Here you find calculated distance to the site's neighbours and substitution energy for 9 point defects in crystals that contain sulfur. The method is PBE+D3(BJ), and the program is the unnamed code.

```
crystal,crystal structure,defect,mean distance to neighbours (Å),substitution energy (eV)
TaMoS4,P-6m2,"Nb-doped, cell of 24 atoms",2.452,-0.596
WSeS,P-6m2,"Te-doped, cell of 48 atoms",2.696,0.957
VMoS4,P-6m2,"Sc-doped, cell of 24 atoms",2.477,-0.141
ZnIn2S4,P6_3mc,"Ga-doped, cell of 42 atoms",2.326,-0.042
GaInS2,R3m,"Cd-doped, cell of 28 atoms",2.542,1.002
Bi3Te2S,P-3m1,"I-doped, cell of 36 atoms",3.213,0.072
Nb2W2Se3S5,P3m1,"I-doped, cell of 36 atoms",2.789,0.066
W3MoTe4S4,Pm,"P-doped, cell of 24 atoms",2.420,1.110
WMo3Te7S,Pm,"As-doped, cell of 48 atoms",2.542,1.321
```

- Ga-doped ZnIn2S4 has the smallest distance to the site's neighbours of all entries. I-doped Bi3Te2S has the largest distance to the site's neighbours.
- Plot distance to the site's neighbours against substitution energy for these crystals. The points show no clear pattern.
- Split the table into two groups. The 4 crystals that contain molybdenum have a mean distance to the site's neighbours of 2.473 Å. The rest have a mean of 2.713 Å.

We treat neutral defects only. The energies assume exchange of atoms with the pure elements.